Calculated values of minimum optical phonon frequency and elastic constant C44 for crystals that contain cobalt

The table lists the minimum optical phonon frequency and elastic constant C44 of 14 crystals that contain cobalt, calculated with MACE-MPA-0 in MACE 0.3.16. Mean atomic masses are obtained from the formula and are not results of the calculations.

```
crystal      structure  min. optical phonon at Γ (cm⁻¹)  mean atomic mass (u)  C44 (GPa)
MnCo5Ni2        I4/mmm                             98.4                  58.4     135.56
MnFe2Co2Ni7      P-4m2                            110.1                  57.9     132.73
Fe2CoGe          F-43m                            204.7                  60.8     125.43
FeCo6Pt         P4/mmm                            108.4                  75.6     124.67
AlCoNiCu          P4mm                            164.9                  52.0     104.79
Al2CoNi           P4mm                            148.4                  42.9     104.31
Co3AgW2           R-3m                            -78.0                 108.7      89.99
Al3CoCu           P3m1                            164.7                  40.7      77.42
CoIrGe        P6_3/mmc                             67.8                 107.9      65.11
Zr2Co3Os          R-3m                             80.4                  91.6      62.73
Co2NiRuSi4        R-3m                             51.5                  48.7      27.95
GaCo2Pt2Ge       P-6m2                             29.2                 108.4      19.20
CoRuMo2           P3m1                             47.0                  88.0       6.57
Co2Cu3AgSn2        R3m                             14.3                  81.7       2.73
```

The highest elastic constant C44 in the set belongs to MnCo5Ni2, at 135.56 GPa, while Co2Cu3AgSn2 has the lowest elastic constant C44, at 2.73 GPa. A higher elastic constant C44 is, in most cases, accompanied by a higher minimum optical phonon frequency. MnCo5Ni2 departs from this trend. Its elastic constant C44 is higher than that of AlCoNiCu (135.56 GPa against 104.79 GPa), yet its minimum optical phonon frequency is lower (98.4 cm⁻¹ against 164.9 cm⁻¹). A further exception involves Co3AgW2 and Co2NiRuSi4: Co3AgW2 has the higher elastic constant C44 (89.99 GPa against 27.95 GPa for Co2NiRuSi4), while its minimum optical phonon frequency (-78.0 cm⁻¹) is lower than that of Co2NiRuSi4 (51.5 cm⁻¹). Crystals that contain iron, 3 in number, have a mean elastic constant C44 of 127.61 GPa, whereas the others have one of 63.31 GPa.

Where the table lists a negative phonon frequency, the frequency is imaginary, and the structure is unstable in the form considered.